**Summary of volume per atom and density in crystals that contain carbon**

The table lists the volume per atom and density of 10 crystals that contain carbon, calculated with MACE-MPA-0 in MACE. The mean atomic mass column is taken from the formulas rather than computed.

| crystal | structure | volume per atom (Å³) | mean atomic mass (u) | density (g/cm³) |
|---|---|---|---|---|
| Tl2CO | P3m1 | 18.8 | 109.2 | 9.6 |
| Nb6CN2 | P312 | 13.9 | 66.4 | 7.9 |
| Ta3NbC2 | Pm | 13.9 | 110.0 | 13.2 |
| Zr4Al2CO | P-3m1 | 16.8 | 55.9 | 5.5 |
| Zr2RuC | P6_3/mmc | 15.7 | 73.9 | 7.8 |
| TaMoCN | P3m1 | 10.8 | 75.7 | 11.6 |
| Si11Ge3C2 | Cm | 18.0 | 34.4 | 3.2 |
| VMnAlC | P-6m2 | 11.6 | 36.2 | 5.2 |
| Si3Ge2PbC2 | P3m1 | 16.7 | 57.6 | 5.7 |
| GePb2C | P3m1 | 25.0 | 124.8 | 8.3 |

The highest density in the table belongs to Ta3NbC2 (13.2 g/cm³), the lowest to Si11Ge3C2 (3.2 g/cm³). Looking across the table, density and mean atomic mass mostly move together, a higher density usually meaning a higher mean atomic mass. Despite a density of 11.6 g/cm³, higher than the 8.3 g/cm³ of GePb2C, TaMoCN has a mean atomic mass of 75.7 u, which is lower than the 124.8 u of GePb2C. The volume per atom of GePb2C, 25.0 Å³, exceeds that of TaMoCN, 10.8 Å³. This is why GePb2C is the less dense crystal, even with heavier atoms. Mean density: 5.7 g/cm³ for the 3 crystals that contain germanium, 8.7 g/cm³ for the others.